Point defects in crystals that contain nitrogen: maximum gap near the Fermi level and maximum atomic spin moment

Here are 17 point defects in crystals that contain nitrogen with their maximum gap near the Fermi level and maximum atomic spin moment. These values come from LDA calculations run in Quantum ESPRESSO. The crystal structures were relaxed beforehand with PBEsol, not with the method used for these values.

```
crystal     crystal structure                                                                    defect  max. gap near the Fermi level (eV)  max. spin moment of an atom (μB)
Sr2BBrN2                 R-3m                                               N vacancy, cell of 23 atoms                                2.66                               0.1
Al5GaN6                  P31m                                 N vacancy (site 3 of 3), cell of 35 atoms                                2.70                               0.1
AlBN2                    P3m1  H interstitial, −1% biaxial strain in the (0001) plane, cell of 37 atoms                                2.12                               0.1
Na2LiN3O6                Imm2                                              Na vacancy, cell of 23 atoms                                1.57                               0.1
Sc3Al2N5                 R-3m                                Sc vacancy (site 1 of 2), cell of 39 atoms                                0.70                               0.2
ScInN2                  P-3m1                                Sc vacancy (site 1 of 2), cell of 35 atoms                                1.11                               0.2
Si3N4                   I-43d                                        Si-on-N antisite, cell of 28 atoms                                1.88                               0.2
Al2B3N5                   R3m                                 B vacancy (site 3 of 3), cell of 39 atoms                                1.80                               0.2
Na3NO3                   I4cm                                                                   8.33% F                                0.52                               0.3
Hf3Si3N8                   R3                                                In-doped, cell of 28 atoms                                1.73                               0.3
BN                     Cmc2_1      B vacancy, +1% biaxial strain in the (11-20) plane, cell of 31 atoms                                4.47                               0.3
Si3Ge3N8                   Cc                                                 C-doped, cell of 28 atoms                                2.40                               0.4
Si5GeN8                   I-4                                Si vacancy (site 2 of 2), cell of 27 atoms                                2.63                               0.4
ScIn3N4                  P3m1                                                 C-doped, cell of 32 atoms                                0.44                               0.4
Si4SeN4O                   Cm                                          N interstitial, cell of 31 atoms                                2.03                               0.5
CsCSN                    Pnma                                                Ga-doped, cell of 32 atoms                                2.40                               0.5
La3Al3N2O6                 Cm                                Al vacancy (4-fold site), cell of 27 atoms                                2.02                               0.8
```

If you compare the maximum atomic spin moment column with the maximum gap near the Fermi level column, there is no clear pattern between them in this set.